For 6 crystals that contain copper, densities of states near the Fermi level were calculated with LDA (VWN) in FLEUR, and the table gives the results. Structures come from an earlier relaxation with LDA. The mean atomic mass is not a calculated result but follows from the formula.

\begin{tabular}{lrr}
\hline
crystal & mean atomic mass (u) & DOS within 0.2 eV of the Fermi level (states/eV per atom) \\
\hline
Cu2AsBr (R3m) & 70.5 & 0.342 \\
NiCu2Sn (Pm) & 76.1 & 0.434 \\
NiCu4 (C2/m) & 62.6 & 0.433 \\
Cu5AgSn2 (Pm) & 82.9 & 0.264 \\
CuAuSb2 (Cmmm) & 126.0 & 0.396 \\
CuGeAs (half-Heusler) & 70.4 & 0.227 \\
\hline
\end{tabular}

NiCu2Sn has the highest density of states near the Fermi level in the table, 0.434 states/eV per atom. The lowest belongs to CuGeAs, with 0.227 states/eV per atom. Across these crystals, density of states near the Fermi level and mean atomic mass appear unrelated.